Calculations with MACE-MPA-0 in MACE provided the formation energy, maximum zone-centre phonon frequency without LO shift, volume per atom and estimated Vickers hardness of 18 crystals of space group Pm, which are listed in the table below.

| crystal | formation energy (eV/atom) | max. phonon at Γ, no LO shift (cm⁻¹) | volume per atom (Å³) | estimated Vickers hardness (GPa) |
|---|---|---|---|---|
| Ga5In3N8 | -0.297 | 642.26 | 13.150 | 10.82 |
| AlGa2As2N | -0.306 | 460.36 | 18.817 | 4.92 |
| InBAsP | 0.086 | 438.14 | 19.473 | 3.41 |
| Ga6As4PN | -0.279 | 457.18 | 20.966 | 5.11 |
| Si4Sn3C | 0.276 | 557.91 | 22.333 | 3.95 |
| Ga2B2Sb3As | 0.173 | 443.03 | 22.350 | 5.04 |
| AlGa2As2P | -0.426 | 389.51 | 22.597 | 5.78 |
| Al2Ga2SbP3 | -0.418 | 414.79 | 22.690 | 5.75 |
| AlGaSbP | -0.309 | 401.35 | 24.812 | 4.93 |
| Al2In2SbP3 | -0.261 | 362.56 | 25.396 | 4.20 |
| AlGa2SbAs2 | -0.297 | 332.14 | 25.486 | 4.31 |
| Al4Sb2AsP | -0.326 | 383.40 | 25.512 | 4.60 |
| Ga4Sb2AsP | -0.246 | 328.45 | 25.720 | 4.47 |
| In6As4PN | -0.126 | 448.39 | 26.345 | 3.55 |
| SiGeSn2 | 0.104 | 355.49 | 28.185 | 3.02 |
| In6As5P | -0.243 | 295.44 | 29.147 | 3.29 |
| AlIn5SbAs5 | -0.242 | 328.45 | 29.626 | 3.16 |
| In4SbAs2P | -0.187 | 281.14 | 30.426 | 2.94 |

The volume per atom and the estimated Vickers hardness tend to move in opposite directions: where the volume per atom is larger, the estimated Vickers hardness is mostly lower. One counterexample is AlGaSbP, whose volume per atom of 24.812 Å³ is larger than that of InBAsP (19.473 Å³). Its estimated Vickers hardness of 4.93 GPa is nevertheless higher than the 3.41 GPa found for InBAsP. The 9 crystals that contain gallium have a mean estimated Vickers hardness of 5.68 GPa, while the others average 3.57 GPa. With 10.82 GPa, the estimated Vickers hardness of Ga5In3N8 is the highest in the table. That of In4SbAs2P, 2.94 GPa, is the lowest.